We calculate the volume per atom, band gap and density of 6 crystals of three elements with AM05, using VASP, and collect the results below. The calculations do not produce the mean atomic mass. The formula determines it.

| crystal | volume per atom (Å³) | band gap (eV) | mean atomic mass (u) | density (g/cm³) |
|---|---|---|---|---|
| HfWC2 (R-3m) | 11.00 | 0.0 | 97 | 14.6 |
| KCdSb (P4/nmm) | 31.74 | 0.0 | 91 | 4.8 |
| AlInSe2 (P4/mmm) | 22.40 | 0.0 | 75 | 5.6 |
| AlBiO3 (R3c) | 11.04 | 2.9 | 57 | 8.5 |
| Ga3P2N (Imm2) | 16.78 | 0.3 | 48 | 4.7 |
| Zr3SnO8 (Pm-3m) | 10.91 | 0.4 | 43 | 6.6 |

The mean atomic mass and the band gap mostly move in opposite directions across the table. Compare AlBiO3 and Ga3P2N. The mean atomic mass of AlBiO3 is higher, 57 u against 48 u, yet its band gap of 2.9 eV is larger than the 0.3 eV of Ga3P2N.